The table lists the lattice parameter a, formation energy and elastic constant C44 of 11 crystals of the WC type, calculated with PET-OMat-S in UPET 0.3.1.

\begin{tabular}{lrrr}
\hline
crystal & a (Å) & formation energy (eV/atom) & C44 (GPa) \\
\hline
CoAg & 2.7092 & 0.4410 & 32.2 \\
NiAg & 2.7231 & 0.2829 & 38.6 \\
NiPd & 2.6917 & 0.0839 & 44.5 \\
FePd & 2.7216 & 0.0013 & 55.6 \\
CoPt & 2.7132 & -0.0332 & 76.5 \\
WN & 2.8525 & -0.2091 & 87.3 \\
CoRh & 2.6543 & 0.0421 & 90.2 \\
TaP & 3.3172 & -0.9192 & 192.6 \\
NbN & 2.9773 & -1.1462 & 197.3 \\
VN & 2.7403 & -1.2327 & 223.5 \\
WC & 2.9266 & -0.1771 & 251.6 \\
\hline
\end{tabular}

The formation energy ranges from -1.2327 eV/atom for VN to 0.4410 eV/atom for CoAg. Crystals with higher elastic constants C44 mostly have lower formation energies. The trend does not always hold. CoRh has a higher elastic constant C44 than CoPt (90.2 GPa against 76.5 GPa), yet its formation energy is higher: 0.0421 eV/atom compared with -0.0332 eV/atom. The tendency likewise fails for WC and TaP. With 251.6 GPa against 192.6 GPa, WC has the higher elastic constant C44, while its formation energy (-0.1771 eV/atom) is higher than that of TaP (-0.9192 eV/atom). Splitting the table by whether the crystals contain nitrogen gives a mean formation energy of -0.8627 eV/atom for those 3 and -0.0348 eV/atom for the others.